# Crystals that contain chlorine: calculated mean nearest-neighbour distance and Fermi velocity

For 6 crystals that contain chlorine, the mean nearest-neighbour distance and Fermi velocity given below were obtained from PBEsol calculations performed in Quantum ESPRESSO. The mean atomic mass is not a result of the calculations but follows directly from the chemical formula.

| crystal | structure | mean nearest-neighbour distance (Å) | mean Fermi velocity (×10⁵ m/s) | mean atomic mass (u) |
|---|---|---|---|---|
| Cd2BiCl | R3m | 2.793 | 4.0 | 117 |
| NiAgPCl | R3m | 2.325 | 2.3 | 58 |
| VCl2 | fluorite | 2.640 | 2.1 | 41 |
| Ti2NCl | P-3m1 | 2.223 | 2.0 | 36 |
| NaTiNCl | R3m | 2.308 | 1.5 | 30 |
| Ni2NCl | P-4m2 | 1.958 | 1.5 | 42 |

The data show a tendency for the Fermi velocity to be higher in crystals whose mean nearest-neighbour distance is larger. VCl2 and NiAgPCl depart from this tendency. VCl2 has the larger mean nearest-neighbour distance (2.640 Å against 2.325 Å), yet its Fermi velocity (2.1 ×10⁵ m/s) is lower than that of NiAgPCl (2.3 ×10⁵ m/s). Separating the 3 crystals that contain nitrogen from the others gives mean Fermi velocity values of 1.7 ×10⁵ m/s and 2.8 ×10⁵ m/s, respectively.